**Summary of formation energy, mean nearest-neighbour distance and density of states near the Fermi level for crystals that contain zirconium**

For 13 crystals that contain zirconium, the formation energy, mean nearest-neighbour distance and density of states near the Fermi level were calculated with LDA, using VASP. The results are given in the table below.

```
crystal,formation energy (eV/atom),mean nearest-neighbour distance (Å),DOS within 0.2 eV of the Fermi level (states/eV per atom)
ZrZn6W (P4/mmm),-0.111,2.691,0.301
ZrIn3N4 (Pm-3m),-0.418,2.317,0.263
ZrHf3Si4 (Pmm2),-0.569,2.698,0.422
ZrAgIr4 (F-43m),-0.216,2.717,1.100
ZrW3Si5 (Cm),-0.298,2.551,0.398
ZrTiIrMo (F-43m),-0.562,2.738,0.813
Zr3Au (Pm-3n),-0.418,2.784,1.072
Zr3MoN4 (P-6m2),-1.690,2.207,0.550
Zr2TiN3 (I4/mmm),-2.128,2.160,0.364
ZrCuGe2 (P4/nmm),-0.576,2.575,0.412
ZrTiSiGe (Pm),-0.836,2.559,0.273
ZrTi2C3 (Immm),-0.852,2.164,0.153
ZrTa3C4 (Pmmm),-0.749,2.218,0.321
```

The mean nearest-neighbour distance and the formation energy mostly move in the same direction. A crystal with a larger mean nearest-neighbour distance usually also has a higher formation energy. Compare ZrHf3Si4 and ZrW3Si5: the mean nearest-neighbour distance is larger for ZrHf3Si4 (2.698 Å as opposed to 2.551 Å), yet the formation energy of ZrHf3Si4 is lower, at -0.569 eV/atom against -0.298 eV/atom.

Although Zr2TiN3 and ZrTi2C3 share almost the same mean nearest-neighbour distance (2.160 Å against 2.164 Å), the formation energy of Zr2TiN3 is -2.128 eV/atom and that of ZrTi2C3 is -0.852 eV/atom. The formation energy ranges from -2.128 eV/atom for Zr2TiN3 to -0.111 eV/atom for ZrZn6W.